With PBEsol in VASP, the formation energy and volume per atom were calculated for 8 crystals that contain aluminium. The results are listed in the table.

| crystal | structure | formation energy (eV/atom) | volume per atom (Å³) |
|---|---|---|---|
| LaSc2AlO6 | P-3m1 | −3.16 | 13.0 |
| Al3CoNiIr | P3m1 | −0.72 | 12.3 |
| HfAl8Co4 | I4/mmm | −0.51 | 13.4 |
| Al2Ga4SbN5 | Pm | −0.39 | 13.3 |
| Al3Ga2In3P7N | Cm | −0.33 | 20.6 |
| Al8Cu3Pt | C222 | −0.32 | 14.9 |
| TaNb2Al7Cu | Cm | −0.26 | 15.6 |
| AlGa2In3As6 | C2 | −0.26 | 25.4 |

In most cases, a larger volume per atom goes with a higher formation energy. Exceptions may occur. LaSc2AlO6 is an exception. Its volume per atom is larger than that of Al3CoNiIr (13.0 Å³ against 12.3 Å³). Yet its formation energy, −3.16 eV/atom, is lower than that of Al3CoNiIr, −0.72 eV/atom.